### Table of shear modulus, elastic constant C11 and minimum optical phonon frequency for crystals of space group P-3m1

Below, the shear modulus, elastic constant C11 and minimum optical phonon frequency are listed for 15 crystals of space group P-3m1. These values were obtained from calculations with PET-OMat-S+D3(BJ) in UPET.

```
crystal,shear modulus (GPa),C11 (GPa),min. optical phonon at Γ (cm⁻¹)
K3Cr2CuO8,22,88,64.6
Cd2Sb2Te5,20,80,31.2
YIn5N6,92,298,60.4
K3LiCr2O8,15,61,42.9
SnBi2Sb2Te7,17,64,18.4
TiSn2S6,19,134,-47.8
Bi3TeSe2,15,61,19.0
Zr3HfSe8,29,114,65.8
HfSeS,29,126,26.9
Bi3Te2Se,18,71,19.5
Pt2SnS6,34,176,34.2
Hf5Se2S8,28,134,15.5
GaInSe2,15,72,17.7
Sc2SeS2,9,61,-29.5
YSc2N3,143,372,152.1
```

The shear modulus ranges from 9 GPa for Sc2SeS2 to 143 GPa for YSc2N3. The elastic constant C11 and the shear modulus broadly rise together: the crystals with a higher elastic constant C11 mostly have a higher shear modulus.

Against this tendency, TiSn2S6 has a higher elastic constant C11 than Zr3HfSe8 (134 GPa against 114 GPa) and still a lower shear modulus (19 GPa against 29 GPa). Likewise, GaInSe2 does not follow the tendency when set beside SnBi2Sb2Te7. At 72 GPa, its elastic constant C11 is higher than the 64 GPa of SnBi2Sb2Te7, while its shear modulus (15 GPa) is lower than that of SnBi2Sb2Te7 (17 GPa).

Where a phonon frequency is listed as negative in the table, an imaginary frequency is meant. The structure in question is therefore not stable in this form.